This table covers 10 crystals of space group I-42m that contain oxygen. The columns give minimum optical phonon frequency, lattice parameter a and density, calculated with SevenNet-l3i5 using SevenNet.

```
crystal    min. optical phonon at Γ (cm⁻¹)  a (Å)  density (g/cm³)
YTiAl2O6                            −262.1  5.155             4.87
CaHfAl2O6                           −232.1  5.167             6.18
SrHfAl2O6                           −211.5  5.230             6.71
SrAl2SnO6                           −205.7  5.326             5.58
SrCaHf2O6                           −129.5  5.711             7.13
NaLaZr2O6                           −126.9  5.762             5.23
RbLaSn2O6                           −106.0  5.770             6.61
KLaHf2O6                             −90.1  5.749             7.58
TlAg2AsO4                            −26.4  5.964             6.90
Hf3SnO8                               22.0  5.098             9.43
```

- As a tendency, a higher density goes with a higher minimum optical phonon frequency.
- The tendency does not hold for SrHfAl2O6 and NaLaZr2O6. SrHfAl2O6 has a higher density (6.71 g/cm³ vs. 5.23 g/cm³). Its minimum optical phonon frequency is nonetheless lower (−211.5 cm⁻¹ vs. −126.9 cm⁻¹).
- Hf3SnO8 has the highest minimum optical phonon frequency in the table, at 22.0 cm⁻¹. YTiAl2O6 has the lowest, at −262.1 cm⁻¹.
- The 4 crystals that contain aluminium have a mean minimum optical phonon frequency of −227.8 cm⁻¹. The others average −76.2 cm⁻¹.

Imaginary phonon frequencies appear in the table with a negative sign. Where they occur, the structure is not stable in its present form.